Worked example: formation energy, mean nearest-neighbour distance and density of crystals that contain nickel

Consider the following 13 crystals that contain nickel. Their formation energy, mean nearest-neighbour distance and density were calculated using the unnamed code at the r2SCAN level, and the results are given in the table. The mean atomic mass is simply worked out from the formula, and so stands apart from the calculated values.

```
crystal                mean atomic mass (u)  formation energy (eV/atom)  mean nearest-neighbour distance (Å)  density (g/cm³)
Co2NiSi6 (I4/mmm)                      38.3                       -0.43                                 2.29            5.054
CoNi3Si8 (I4/mmm)                      38.3                       -0.41                                 2.31            4.986
CoNi2PdSi2Ge2 (Pm)                     60.5                       -0.33                                 2.32            7.609
Ti4CoNi3Si4 (Pm)                       44.9                       -0.84                                 2.38            5.774
NiPtSi (half-Heusler)                  94.0                       -0.18                                 2.41           10.858
NiAs (NiAs type)                       66.8                       -0.30                                 2.43            7.871
Al2FeNi5 (I4/mmm)                      50.4                       -0.37                                 2.49            7.459
Al4CoNiPt2 (Amm2)                      77.0                       -0.78                                 2.50            9.769
TaAlNiCu (P4mm)                        82.5                       -0.27                                 2.53           10.296
Co2NiCuSn4 (C2/m)                      89.4                        0.02                                 2.55            8.633
CoNi3Cu2Sn6 (P-3m1)                    89.5                       -0.08                                 2.55            8.536
BaNiCu2 (R3m)                          80.8                       -0.01                                 2.56            6.539
Ni3Cu3Sn2 (P-6m2)                      75.5                       -0.05                                 2.57            9.504
```

Of all the crystals listed, Ni3Cu3Sn2 has the largest mean nearest-neighbour distance (2.57 Å) and Co2NiSi6 the smallest (2.29 Å). As a general tendency, where the mean nearest-neighbour distance is larger, the formation energy is higher too. This does not hold for every pair. Although the mean nearest-neighbour distance of Al4CoNiPt2 (2.50 Å) is larger than that of CoNi2PdSi2Ge2 (2.32 Å), the formation energy of Al4CoNiPt2 is lower: -0.78 eV/atom against -0.33 eV/atom. Compare Al2FeNi5 and Al4CoNiPt2. Their mean nearest-neighbour distances are nearly equal (2.49 Å and 2.50 Å), whereas the formation energy is -0.37 eV/atom for the one and -0.78 eV/atom for the other. We cannot tell from such calculations whether every crystal here can be made, and some are known only on paper.